# Density, elastic constant C11 and elastic constant C33 in crystals of space group P4/mmm

Below are 15 crystals of space group P4/mmm. For each, the density, elastic constant C11 and elastic constant C33 are given. The values come from PET-OMAD-S calculations in UPET 0.3.1.

```
crystal     density (g/cm³)  C11 (GPa)  C33 (GPa)
CuSe3                   5.8        148      26.76
La6MgSi                 6.2         53      51.91
CaSnBi2                 8.4         61      55.05
Li2MgSb                 3.4         99      70.61
Y2InPdPb4              10.3         75      83.74
Ca2AsH                  3.1         98      99.61
NaGaTeSe                5.3         41     110.10
Zn3SnTe4                6.9         85     111.66
NaLiSc2Te4              5.1        104     139.02
Al2CuIr                 9.8        247     193.66
Ta3Si5                  9.6        103     210.90
GaPt6Sb                18.2        266     268.33
TiAl2Ru3                8.3        336     335.63
MoSiN2                  6.6        394     403.20
TaCo2Ir                16.1        445     416.04
```

As a rule, the elastic constant C33 is higher where the elastic constant C11 is higher. The rule is not strict. Compare CuSe3 and NaGaTeSe. The elastic constant C11 of CuSe3 is higher: 148 GPa against 41 GPa. But its elastic constant C33 is lower: 26.76 GPa against 110.10 GPa. Of all entries, TaCo2Ir has the highest elastic constant C11: 445 GPa. At the other end is NaGaTeSe, with 41 GPa.